A table of mean nearest-neighbour distance and density for crystals of space group Cmme

Using UPET with PET-OMat-S, we obtained the mean nearest-neighbour distance and density of 17 crystals of space group Cmme, listed below. Mean atomic masses are taken from the chemical formulas rather than from the calculations.

```json
[
  {"crystal": "AlMo", "mean atomic mass (u)": 61.5, "mean nearest-neighbour distance (Å)": 2.681, "density (g/cm³)": 6.5},
  {"crystal": "TiAlW4", "mean atomic mass (u)": 135.0, "mean nearest-neighbour distance (Å)": 2.721, "density (g/cm³)": 14.0},
  {"crystal": "Hf4CN2", "mean atomic mass (u)": 107.7, "mean nearest-neighbour distance (Å)": 2.243, "density (g/cm³)": 13.2},
  {"crystal": "MnFeCo", "mean atomic mass (u)": 56.6, "mean nearest-neighbour distance (Å)": 2.431, "density (g/cm³)": 8.2},
  {"crystal": "NbAl", "mean atomic mass (u)": 59.9, "mean nearest-neighbour distance (Å)": 2.746, "density (g/cm³)": 5.8},
  {"crystal": "HfCoIrSi2", "mean atomic mass (u)": 97.2, "mean nearest-neighbour distance (Å)": 2.406, "density (g/cm³)": 11.1},
  {"crystal": "AlW", "mean atomic mass (u)": 105.4, "mean nearest-neighbour distance (Å)": 2.699, "density (g/cm³)": 11.0},
  {"crystal": "Li3AuSe2", "mean atomic mass (u)": 62.6, "mean nearest-neighbour distance (Å)": 2.401, "density (g/cm³)": 4.0},
  {"crystal": "CoCu3", "mean atomic mass (u)": 62.4, "mean nearest-neighbour distance (Å)": 2.446, "density (g/cm³)": 8.9},
  {"crystal": "FeMo", "mean atomic mass (u)": 75.9, "mean nearest-neighbour distance (Å)": 2.526, "density (g/cm³)": 9.1},
  {"crystal": "TaW", "mean atomic mass (u)": 182.4, "mean nearest-neighbour distance (Å)": 2.760, "density (g/cm³)": 17.7},
  {"crystal": "InAuO", "mean atomic mass (u)": 109.3, "mean nearest-neighbour distance (Å)": 2.155, "density (g/cm³)": 8.3},
  {"crystal": "Mg3BiAs", "mean atomic mass (u)": 71.4, "mean nearest-neighbour distance (Å)": 2.733, "density (g/cm³)": 4.3},
  {"crystal": "Fe2Co", "mean atomic mass (u)": 56.9, "mean nearest-neighbour distance (Å)": 2.445, "density (g/cm³)": 8.3},
  {"crystal": "Li3AgSe2", "mean atomic mass (u)": 47.8, "mean nearest-neighbour distance (Å)": 2.409, "density (g/cm³)": 3.0},
  {"crystal": "Cu3Rh", "mean atomic mass (u)": 73.4, "mean nearest-neighbour distance (Å)": 2.505, "density (g/cm³)": 9.6},
  {"crystal": "ScGeBiTe4", "mean atomic mass (u)": 119.6, "mean nearest-neighbour distance (Å)": 2.963, "density (g/cm³)": 6.2}
]
```

Here the mean atomic mass and the mean nearest-neighbour distance appear largely unrelated. Among these crystals, ScGeBiTe4 has the largest mean nearest-neighbour distance (2.963 Å) and InAuO the smallest (2.155 Å).